With revTPSS in VASP, the density of states near the Fermi level and Fermi velocity were calculated for 8 crystals of three elements. The table collects the results. All structures were first relaxed with PBE, and these relaxed structures were used here. Mean atomic masses are derived from the formulas and do not come from the calculations.

| crystal | structure | mean atomic mass (u) | DOS within 0.2 eV of the Fermi level (states/eV per atom) | mean Fermi velocity (×10⁵ m/s) |
|---|---|---|---|---|
| Ta2GeSn | P3m1 | 138.3 | 1.317 | 3.193 |
| CoNiPt2 | Pmmm | 126.9 | 1.117 | 3.158 |
| HgSbSe2 | P3m1 | 120.1 | 0.627 | 2.593 |
| Al2PtIr | P4/mmm | 110.3 | 0.236 | 8.759 |
| TiWN | P3m1 | 81.9 | 0.411 | 5.342 |
| Ni2TeSe | P-6m2 | 81.0 | 0.635 | 4.188 |
| Zn2GaNi | P4/mmm | 64.8 | 0.334 | 8.017 |
| TiNbN2 | P4/mmm | 42.2 | 0.465 | 7.869 |

Crystals with a higher density of states near the Fermi level mostly have a lower Fermi velocity, though not every pair follows this. One exception is Ta2GeSn: its density of states near the Fermi level is higher than that of HgSbSe2 (1.317 states/eV per atom against 0.627 states/eV per atom), yet its Fermi velocity is higher, at 3.193 ×10⁵ m/s against 2.593 ×10⁵ m/s.